Results for crystals that contain aluminium: volume per atom and density

The values below were calculated, not measured. They cover volume per atom and density for 10 crystals that contain aluminium and were obtained with PBE in VASP 6.6.1. Unlike the other columns, the mean atomic mass followed directly from the formula. PBE usually gives volumes slightly larger than measured, and so densities slightly too low.

```
crystal     structure  volume per atom (Å³)  density (g/cm³)  mean atomic mass (u)
Al4FeCo3        Im-3m                  11.6              6.1                    43
AlNi4        P6_3/mmc                  11.5              7.5                    52
AlCu6            P4mm                  13.4              7.2                    58
Al2BN3          I-4m2                   9.0              3.3                    18
AlIn2Sb2As     P4/mmm                  30.1              5.3                    96
Al8O11             P1                   9.2              3.7                    21
AlGaN        P4_2/mmc                  18.6              3.3                    37
Ta2Al5           P2/m                  17.0              6.9                    71
Al4B3P         P4/mmm                  12.6              2.8                    21
Sr2Al2O           P-1                  27.8              2.9                    49
```

In volume per atom, the table spanned 9.0 Å³ (Al2BN3) to 30.1 Å³ (AlIn2Sb2As). A tendency showed between volume per atom and mean atomic mass: the two mostly rose together. Against this tendency, AlGaN had a larger volume per atom than AlNi4 (18.6 Å³ and 11.5 Å³) but a lower mean atomic mass (37 u and 52 u).